# Computed band gap and mean nearest-neighbour distance in a set of crystals of space group Cm

The following values of band gap and mean nearest-neighbour distance were obtained by calculation for 7 crystals of space group Cm. All calculations used SG4 as implemented in VASP.

| crystal | band gap (eV) | mean nearest-neighbour distance (Å) |
|---|---|---|
| ThZrTiO6 | 3.260 | 1.9956 |
| CuAgSi4Sb6 | 0.000 | 2.5489 |
| Zr2Hf2SeS7 | 0.210 | 2.5390 |
| BiAs3Te3 | 0.000 | 2.8296 |
| CuAgSi4As6 | 0.000 | 2.3518 |
| CuAgSi4P6 | 0.000 | 2.2386 |
| Al2AsN | 1.242 | 2.0372 |

Of all entries, BiAs3Te3 has the largest mean nearest-neighbour distance (2.8296 Å) and ThZrTiO6 the smallest (1.9956 Å). The data indicate that a smaller band gap is usually found alongside a larger mean nearest-neighbour distance. One departure from this concerns Zr2Hf2SeS7 and CuAgSi4P6. Although the mean nearest-neighbour distance of Zr2Hf2SeS7 is larger, at 2.5390 Å against 2.2386 Å, its band gap is larger, at 0.210 eV against 0.000 eV. Along CuAgSi4P6 2.2386 Å, CuAgSi4As6 2.3518 Å, CuAgSi4Sb6 2.5489 Å, where a single element moves down its group, the mean nearest-neighbour distance increases from each member to the next.

Calculations of this kind do not show whether all of these crystals can be made, and some of them exist only on paper.